Electron affinity, ionisation energy and minimum direct gap of films with (11-20) faces

The electron affinity, ionisation energy and minimum direct gap of 11 films with (11-20) faces were computed at the LDA level with GPAW 26.7.0. The table below collects the results. The geometries had been relaxed with a different method, PBEsol, prior to these calculations.

```
crystal          crystal structure                     film  electron affinity (eV)  ionisation energy (eV)  minimum direct gap (eV)
AlInSbAs(11-20)               P3m1                    8.6 Å                    3.99                    5.13                    1.145
MgCdS2(11-20)                 P3m1                    8.2 Å                    4.26                    6.65                    2.388
TlBiTeSe(11-20)                R3m                    8.7 Å                    4.05                    4.80                    1.028
Mg2PCl(11-20)                P-6m2                   11.2 Å                    3.79                    5.13                    1.447
MgZnSe2(11-20)                P3m1                    4.1 Å                    3.49                    6.48                    2.985
Si3Ge(11-20)                   R3m         11.6 Å, H-capped                    3.84                    4.67                    0.831
Mg2BrCl3(11-20)              P-6m2                   10.8 Å                    4.15                    6.70                    2.556
HgCdSe2(11-20)                P3m1                    6.5 Å                    4.54                    5.87                    1.340
Ga2AsN(11-20)                 P3m1                    3.6 Å                    3.41                    5.40                    1.986
CsKPtC2(11-20)                   –  10 Å, Cs at the surface                    1.37                    2.25                    0.878
AlGaAsP(11-20)                   –    8 Å, P at the surface                    4.48                    5.58                    1.385
```

As a tendency, the ionisation energy was higher for crystals with a larger minimum direct gap. Mg2PCl(11-20) was an exception when compared with HgCdSe2(11-20). Its minimum direct gap was larger, 1.447 eV against 1.340 eV, and yet its ionisation energy was lower, 5.13 eV against 5.87 eV.